Calculations with optB88-vdW in SIESTA 5.4.2 were made for 6 crystals that contain cobalt, and the elastic constant C11, bulk modulus and Poisson's ratio obtained from them are listed below.

```
crystal     structure  C11 (GPa)  bulk modulus (GPa)  Poisson's ratio
CoPt3      Cu3Au type     300.56               222.7            0.337
TiCo2Sn       Heusler     248.45               176.5            0.317
TiMnCo2       Heusler     238.78               171.3            0.310
CoSi2        fluorite     217.72               159.4            0.328
Ti2Co    antifluorite     224.72               138.9            0.454
CoCl2            R-3m      67.65                29.7            0.314
```

The elastic constant C11 ranged from 67.65 GPa for CoCl2 to 300.56 GPa for CoPt3. The elastic constant C11 and the bulk modulus went largely together: a higher elastic constant C11 usually came with a higher bulk modulus. This did not hold for Ti2Co and CoSi2. The elastic constant C11 of Ti2Co was higher (224.72 GPa against 217.72 GPa), while its bulk modulus was lower (138.9 GPa against 159.4 GPa).